## Computed densities for a set of crystals of space group P4/mmm that contain iodine

Using CP2K 2026.2 at the PBE level, we have calculated the densities of 10 crystals of space group P4/mmm that contain iodine. The results are collected in the table below. The mean atomic mass requires no calculation, as it is fixed by the chemical formula.

| crystal | mean atomic mass (u) | density (g/cm³) |
|---|---|---|
| Sn2SbI | 122 | 5.9 |
| K2InAuI6 | 115 | 4.5 |
| Tl2SnPbI6 | 150 | 4.9 |
| CsPbI2Cl | 126 | 4.3 |
| CaAg2IN | 79 | 6.3 |
| Cd2SbI | 118 | 6.4 |
| Cs2InAuI6 | 134 | 5.1 |
| K2SnPbI6 | 117 | 3.8 |
| Cs2AlAgI6 | 116 | 4.6 |
| Cs2SnPbI6 | 135 | 4.3 |

Cd2SbI shows the highest density of the set (6.4 g/cm³). At the other end lies K2SnPbI6, with 3.8 g/cm³. Comparison of the density with the mean atomic mass reveals no consistent trend across these crystals. The density of CaAg2IN (6.3 g/cm³) is very close to that of Cd2SbI (6.4 g/cm³), whereas their mean atomic masses are distinctly different, at 79 u and 118 u respectively. A mean density of 4.3 g/cm³ is obtained for the 4 crystals that contain lead, as opposed to 5.5 g/cm³ for the rest of the set.